# Results for point defects in crystals that contain indium, outward shift of the neighbours, defect formation energy and maximum shift of a host atom

Calculated outward shift of the neighbours, defect formation energy and maximum shift of a host atom are given for 7 point defects in crystals that contain indium. The calculations were done with r2SCAN in the unnamed code.

```
crystal     crystal structure                                             defect  mean outward shift of neighbours (Å)  defect formation energy (eV)  max. shift of a host atom (Å)
AlIn5As6                   Cm         As vacancy (site 3 of 6), cell of 35 atoms                                 -0.12                          3.45                          0.941
AlIn5Sb6                 Pmm2  Al-on-In antisite (site 2 of 3), cell of 24 atoms                                 -0.12                          0.01                          0.126
GaInP2                   P3m1                 P-on-In antisite, cell of 36 atoms                                 -0.10                          2.14                          0.251
In7As6P                    R3   P-on-In antisite (site 2 of 3), cell of 28 atoms                                 -0.10                          2.65                          0.110
In7As5P2                  R3m   As-on-P antisite (site 2 of 2), cell of 42 atoms                                  0.06                         -0.07                          0.062
In4SeS5                    C2   Se-on-S antisite (site 1 of 3), cell of 40 atoms                                  0.07                          0.27                          0.109
AlGa2In3N6                 Cm         Ga vacancy (site 2 of 2), cell of 35 atoms                                  0.27                          7.23                          0.314
```

The defect formation energy ranges from -0.07 eV for the As-on-P antisite in In7As5P2 to 7.23 eV for the Ga vacancy in AlGa2In3N6. A tendency is seen between defect formation energy and maximum shift of a host atom. Where the defect formation energy is higher, the maximum shift of a host atom is mostly larger too. The P-on-In antisite in In7As6P is an exception. Its defect formation energy is higher than that of the Al-on-In antisite in AlIn5Sb6 (2.65 eV against 0.01 eV). Yet its maximum shift of a host atom, 0.110 Å, is smaller than that of the Al-on-In antisite in AlIn5Sb6, 0.126 Å.

The defects are neutral. Their energies are given for atoms exchanged with the pure elements.